### The Young's modulus, volume per atom and Poisson's ratio of crystals that contain ruthenium, calculated

Calculated values of Young's modulus, volume per atom and Poisson's ratio follow for 9 crystals that contain ruthenium. Method: MACE-MPA-0. Program: MACE 0.3.16.

\begin{tabular}{lrrrr}
\hline
crystal & structure & Young's modulus (GPa) & volume per atom (Å³) & Poisson's ratio \\
\hline
NbRu4Mo & C2/m & 163 & 15.116 & 0.412 \\
TiNbRu4 & F-43m & 130 & 15.479 & 0.406 \\
ZrRu2W & P4/mmm & 180 & 16.560 & 0.345 \\
NiCu3Ru & I4mm & 164 & 12.181 & 0.334 \\
In3Ru2Pb & Pmma & 99 & 22.354 & 0.310 \\
BaCuRuAs2 & I-4m2 & 69 & 21.506 & 0.308 \\
Sr3Ti2RuO9 & P4/mmm & 211 & 12.383 & 0.291 \\
Ti3Al3Co2IrRu3 & Imm2 & 293 & 13.670 & 0.285 \\
Ru8SiGe7 & R3 & 229 & 14.457 & 0.278 \\
\hline
\end{tabular}

Crystals with a higher Young's modulus mostly have a smaller volume per atom. Ru8SiGe7 and NiCu3Ru are an exception. The Young's modulus of Ru8SiGe7, 229 GPa, exceeds that of NiCu3Ru, 164 GPa, yet the volume per atom of Ru8SiGe7 is larger: 14.457 Å³ against 12.181 Å³. Mean volume per atom: 13.844 Å³ for the 3 crystals that contain titanium, 17.029 Å³ for the rest.